For 6 crystals of space group I-4 that contain selenium, the band gap, lattice parameter a, density and effective electron mass were calculated with PBE+D3(BJ). The calculations were run in CP2K 2026.2, and the results are collected in the table below.

| crystal | band gap (eV) | a (Å) | density (g/cm³) | electron mass (mₑ) |
|---|---|---|---|---|
| Ag2SnPbSe4 | 0.459 | 6.16 | 5.8 | 0.393 |
| GaCu2BSe4 | 0.864 | 5.44 | 5.6 | 0.102 |
| CdAg2SiSe4 | 0.623 | 6.00 | 5.5 | 0.089 |
| CdCu2SiSe4 | 0.377 | 5.64 | 5.4 | 0.061 |
| Li2GePbSe4 | 0.486 | 6.01 | 4.6 | 0.753 |
| Li2CdSiSe4 | 2.443 | 5.84 | 4.1 | 0.259 |

The lattice parameter a ranges from 5.44 Å for GaCu2BSe4 to 6.16 Å for Ag2SnPbSe4. A larger effective electron mass usually goes together with a larger lattice parameter a in this table. GaCu2BSe4 and CdAg2SiSe4 run against this tendency. GaCu2BSe4 has the larger effective electron mass (0.102 mₑ against 0.089 mₑ), yet its lattice parameter a is smaller (5.44 Å against 6.00 Å).